## Table of gap between filled and empty levels and maximum atomic spin moment for point defects in crystals that contain silicon

The table below lists the gap between filled and empty levels and maximum atomic spin moment of 10 point defects in crystals that contain silicon, all calculated with HSE06@PBE in GPAW. For the geometry, an earlier relaxation with PBEsol was used.

```
crystal,crystal structure,defect,gap between filled and empty levels (eV),max. spin moment of an atom (μB)
SiO2,C2,"N-doped, cell of 24 atoms",3.0,0.28
Si3GeO8,P-4,"As-doped, cell of 24 atoms",2.3,0.32
Si3N4,P31c,"Se-doped, cell of 28 atoms",1.4,0.19
SiGeO4,P2_1/c,"Ag-doped, cell of 36 atoms",1.6,0.38
Ga4SiSnO10,Amm2,5% N,2.2,0.27
Al2SiO5,Pnma,"Al vacancy (4-fold site), cell of 31 atoms",1.7,0.47
Mg2SiO4,P-3m1,12.5% N,2.2,0.27
In2Si2O7,C2/m,"Si vacancy, cell of 32 atoms",1.2,0.63
Si3Bi2O9,P6_3/m,"Hf-doped, cell of 28 atoms",1.3,0.28
Si2GeO6,C2,16.7% N,2.8,0.30
```

Of all the crystals here, N-doped SiO2 has the largest gap between filled and empty levels (3.0 eV) and the Si vacancy in In2Si2O7 the smallest (1.2 eV). In this table, maximum atomic spin moment and gap between filled and empty levels show no clear connection.